Overview of the work function and density of states near the Fermi level of films that contain tungsten

For 15 films that contain tungsten, I calculated the work function and density of states near the Fermi level with r2SCAN as implemented in GPAW. The results are collected in the following table. The structures used here are those obtained from an earlier relaxation with PBEsol.

| crystal | crystal structure | film | work function (eV) | DOS within 0.2 eV of the Fermi level (states/eV per atom) |
|---|---|---|---|---|
| RuWO4(100) | Cmmm | 13.5 Å | 5.774 | 0.547 |
| NbWSi2As2(100) | – | 8 Å, As at the surface | 4.805 | 0.464 |
| W3Mo3Ge4P2(10-10) | – | 8 Å, P at the surface | 4.714 | 0.794 |
| VReW(001) | – | 13 Å, Re at the surface | 4.697 | 0.559 |
| Nb3WC4(110) | – | 13 Å, W at the surface | 4.690 | 0.358 |
| WGe2(001) | I4/mmm | 8.2 Å | 4.629 | 0.580 |
| WSi2(001) | I4/mmm | 15.6 Å | 4.593 | 0.256 |
| Ta3W2N5(10-10) | – | 8 Å, W at the surface | 4.545 | 0.707 |
| W2MoSi5Ge(010) | Cm | 4.6 Å | 4.540 | 0.486 |
| HfW(110) | CsCl type | 14.0 Å | 4.441 | 1.368 |
| WMoSi4(100) | Cmmm | 9.1 Å | 4.245 | 0.391 |
| Ti2WSi6(100) | – | 8 Å, Si at the surface | 4.232 | 0.443 |
| Ta3WMo(100) | – | 7 Å, Mo at the surface | 4.093 | 0.863 |
| Hf3W2C5(001) | – | 12 Å, W at the surface | 3.927 | 0.501 |
| ZrHf2WC4(010) | C2/m | 6.4 Å | 3.580 | 0.388 |

HfW(110) has the highest density of states near the Fermi level in the table, at 1.368 states/eV per atom, while the lowest density of states near the Fermi level, 0.256 states/eV per atom, belongs to WSi2(001). In this table I see no clear relation between the work function and the density of states near the Fermi level. The 5 crystals that contain silicon have a mean density of states near the Fermi level of 0.408 states/eV per atom, compared with 0.666 states/eV per atom for the others.